Computed band gaps for crystals that contain oxygen

Calculated band gaps for 8 crystals that contain oxygen follow. Method: r2SCAN, program: GPAW 26.7.0. These calculations start from structures relaxed with PBEsol. Atomic masses were taken from the formulas. They are not calculation output.

```
crystal	structure	mean atomic mass (u)	band gap (eV)
SrZr2PbO6	Amm2	57	4.1
BiVO4	I4_1/a	54	2.3
TaNbO4F2	P4/mmm	47	1.7
TaAlO4	I-4m2	45	2.8
RuO2	rutile	44	0.0
Ba2NaClO6	Fm-3m	43	1.5
NiO	rock salt	37	0.6
YAl2GaO6	R3	31	5.1
```

Band gap ranges from 0.0 eV for RuO2 to 5.1 eV for YAl2GaO6. No clear link between mean atomic mass and band gap appears in these data.